Minimum direct gap and surface energy of films that contain cadmium: calculated values

Calculations were carried out with GPAW at the PBE level for 12 films that contain cadmium. The minimum direct gap and surface energy obtained are listed below.

```
crystal           crystal structure    film  minimum direct gap (eV)  surface energy (J/m²)
KCdCl3(010)                    Pnma   4.1 Å                     4.20                   0.08
Mg2ZnCdS4(11-20)               P3m1   4.0 Å                     3.02                   0.37
MgCdSeS(11-20)                  R3m   4.2 Å                     2.59                   0.33
ZnCdTeSe(11-20)                 R3m   4.4 Å                     2.04                   0.20
MgCdTe2(11-20)                  R3m  13.9 Å                     1.68                   0.31
Cd3Se2S(110)                 Cmc2_1   8.5 Å                     1.60                   0.26
Cd3SeS2(11-20)                 P3m1   8.5 Å                     1.53                   0.30
ZnCdSe2(11-20)                 P3m1  10.5 Å                     1.52                   0.21
BeCd2Se2S(010)                 Imm2   6.1 Å                     1.35                   0.37
Cd4PbSe5(100)                  Imm2   8.9 Å                     1.29                   0.23
CdS(10-10)                 wurtzite  18.2 Å                     1.27                   0.33
SrCdGeTe4(100)                P-42m  21.0 Å                     0.28                   0.13
```

No clear relation between the surface energy and the minimum direct gap is apparent in this table. The 6 crystals that contain sulfur have a mean surface energy of 0.33 J/m², while the mean for the others is 0.19 J/m².